Calculations with PBE, performed in VASP 6.6.1, provide the maximum shift of a host atom, maximum atomic spin moment, outward shift of the neighbours and defect formation energy of the 10 hafnium vacancies tabulated below.

| crystal | crystal structure | defect | max. shift of a host atom (Å) | max. spin moment of an atom (μB) | mean outward shift of neighbours (Å) | defect formation energy (eV) |
|---|---|---|---|---|---|---|
| HfSnO4 | Cmmm | Hf vacancy, cell of 23 atoms | 0.19 | 0.594 | 0.161 | 16.879 |
| Zr3HfO8 | P-4m2 | Hf vacancy, cell of 47 atoms | 0.20 | 0.556 | 0.117 | 16.123 |
| Hf3GeO8 | P-43m | Hf vacancy, cell of 23 atoms | 0.21 | 0.473 | 0.154 | 16.477 |
| HfSiC2 | R3m | Hf vacancy, cell of 27 atoms | 0.22 | 0.365 | 0.013 | 7.067 |
| Hf2SiSnO8 | I-4m2 | Hf vacancy (4-fold site), cell of 23 atoms | 0.25 | 0.441 | 0.019 | 16.831 |
| ZrHf3O8 | Pmm2 | Hf vacancy (site 1 of 2), cell of 23 atoms | 0.36 | 0.595 | 0.196 | 16.057 |
| ZrHfO4 | Pban | Hf vacancy, cell of 23 atoms | 0.36 | 0.572 | 0.077 | 16.129 |
| Hf2VAlO8 | I-4 | Hf vacancy (site 1 of 2), cell of 23 atoms | 0.53 | 0.592 | 0.194 | 15.625 |
| HfSiO4 | F-43m | Hf vacancy, cell of 23 atoms | 0.87 | 0.675 | 0.143 | 17.623 |
| HfTiO4 | Pmn2_1 | Hf vacancy, cell of 23 atoms | 0.90 | 0.819 | 0.344 | 16.689 |

The data suggest that maximum atomic spin moment and outward shift of the neighbours are linked, in the sense that a larger outward shift of the neighbours is mostly found together with a larger maximum atomic spin moment. The trend does not hold for all pairs. The maximum atomic spin moment of the Hf vacancy in HfSiO4 is larger than that of the Hf vacancy in Hf2VAlO8 (0.675 μB against 0.592 μB), but its outward shift of the neighbours is smaller (0.143 Å against 0.194 Å). The largest maximum atomic spin moment in the table belongs to the Hf vacancy in HfTiO4 (0.819 μB), whereas the smallest maximum atomic spin moment is found for the Hf vacancy in HfSiC2 (0.365 μB). Only neutral defects are treated, and the pure elements serve as the reservoir for exchanged atoms.